SIESTA was used to calculate the band gap and electron affinity of 6 sheets that contain oxygen with vdW-DF-cx, and the results were entered in the table.

| crystal | form | band gap (eV) | electron affinity (eV) |
|---|---|---|---|
| ZrMo2O8 | 3 layers | 2.976 | 5.70 |
| CaH2O2 | 4 layers | 4.070 | 0.75 |
| LaIO | single layer | 3.435 | 3.19 |
| MoO3 | 2 layers | 1.500 | 6.86 |
| ScHO2 | 2 layers | 4.534 | 1.15 |
| SnO | 3 layers | 0.506 | 3.66 |

The crystals with the larger electron affinity generally had the smaller band gap. An exception was ZrMo2O8: its electron affinity of 5.70 eV was larger than the 3.66 eV of SnO, yet its band gap, 2.976 eV, was larger than that of SnO, 0.506 eV. The electron affinity ranged from 0.75 eV for CaH2O2 to 6.86 eV for MoO3.